Calculated mean nearest-neighbour distance and surface energy for films that contain silicon

PBEsol calculations in Quantum ESPRESSO 7.5 supplied the mean nearest-neighbour distance and surface energy of the 13 films that contain silicon in the following table.

```
crystal,crystal structure,film,mean nearest-neighbour distance (Å),surface energy (J/m²)
CrRu2Si(110),Heusler,6.2 Å,2.4849,2.675
TiNbSi4(110),F222,8.3 Å,2.4919,2.648
ZrTiSi2(100),Pmn2_1,5.6 Å,2.4851,2.077
TiVSi4(010),Amm2,6.9 Å,2.4400,2.025
NiPdSi2(010),Pmc2_1,5.8 Å,2.3258,2.009
LaRu3SiSb(11-20),P-6m2,8.6 Å,2.5740,1.714
TiSiGe(010),C2/c,8.4 Å,2.5390,1.698
TiNiSi2(100),Pmn2_1,9.5 Å,2.3813,1.603
HfSiO4(110),F-43m,11.7 Å,1.6713,1.582
HfSiO(100),P4/nmm,4.9 Å,2.2018,1.523
TiCoSi4(010),Amm2,6.9 Å,2.3498,1.457
CdSiN2(11-20),R3m,4.7 Å,1.8057,0.912
Li2CdSiO4(100),C2/m,19.2 Å,1.8902,0.628
```

CrRu2Si(110) shows the highest surface energy in the table (2.675 J/m²), Li2CdSiO4(100) the lowest (0.628 J/m²). The surface energy and the mean nearest-neighbour distance broadly go together: crystals whose surface energy is higher mostly have a larger mean nearest-neighbour distance.

An exception is CrRu2Si(110): its surface energy is higher than that of LaRu3SiSb(11-20) (2.675 J/m² against 1.714 J/m²), yet its mean nearest-neighbour distance is smaller (2.4849 Å against 2.5740 Å). Another exception is found for TiVSi4(010) and TiSiGe(010). The surface energy of TiVSi4(010) (2.025 J/m²) is higher than that of TiSiGe(010) (1.698 J/m²), whereas the mean nearest-neighbour distance of TiVSi4(010), at 2.4400 Å, is smaller than the 2.5390 Å obtained for TiSiGe(010). Dividing the table by whether the crystals contain oxygen gives a mean surface energy of 1.244 J/m² for the 3 that do and 1.882 J/m² for those that do not.